# Band gap and electron affinity of films with (100) faces: calculated values

I ran vdW-DF-cx calculations in SIESTA 5.4.2 for 13 films with (100) faces, and the table gives their band gap and electron affinity. Before these calculations, I relaxed the crystal structures with PBE.

| crystal | crystal structure | film | band gap (eV) | electron affinity (eV) |
|---|---|---|---|---|
| BaClF(100) | P4/nmm | 4.4 Å | 6.3 | 0.985 |
| KMgSb(100) | P4/nmm | 19.4 Å | 1.1 | 2.251 |
| HfO2(100) | P4_2/nmc | 3.6 Å | 3.9 | 2.261 |
| SiGe(100) | Pmma | 7.9 Å, H-capped | 1.4 | 3.277 |
| In3AsP2(100) | I-4m2 | 4.3 Å | 1.7 | 3.450 |
| Al4InSb5(100) | Imm2 | 4.5 Å | 1.5 | 3.532 |
| Mg4ZnS5(100) | C2/m | 21.2 Å | 1.4 | 3.537 |
| Pb5Te4Se(100) | C2/m | 13.2 Å | 0.9 | 3.854 |
| AlGa2SbAs2(100) | I-4m2 | 8.4 Å | 0.9 | 3.862 |
| ZrTiO4(100) | P-42_1m | 4.8 Å | 3.5 | 4.013 |
| In3SbAsP(100) | Imm2 | 6.6 Å | 0.3 | 4.355 |
| In4SeS5(100) | C2 | 9.7 Å | 0.8 | 5.122 |
| GeSnO4(100) | Cmmm | 6.5 Å | 1.0 | 7.053 |

- At the top of the electron affinity range is GeSnO4(100) with 7.053 eV, and at the bottom is BaClF(100) with 0.985 eV.
- The electron affinity and the band gap tend to move in opposite directions in this set.
- An exception to this is ZrTiO4(100). Its electron affinity (4.013 eV) is larger than that of KMgSb(100) (2.251 eV), yet its band gap (3.5 eV) is larger than the 1.1 eV of KMgSb(100).
- A pair with almost equal electron affinity is KMgSb(100) and HfO2(100), at 2.251 eV and 2.261 eV. Their band gap differs clearly, at 1.1 eV and 3.9 eV.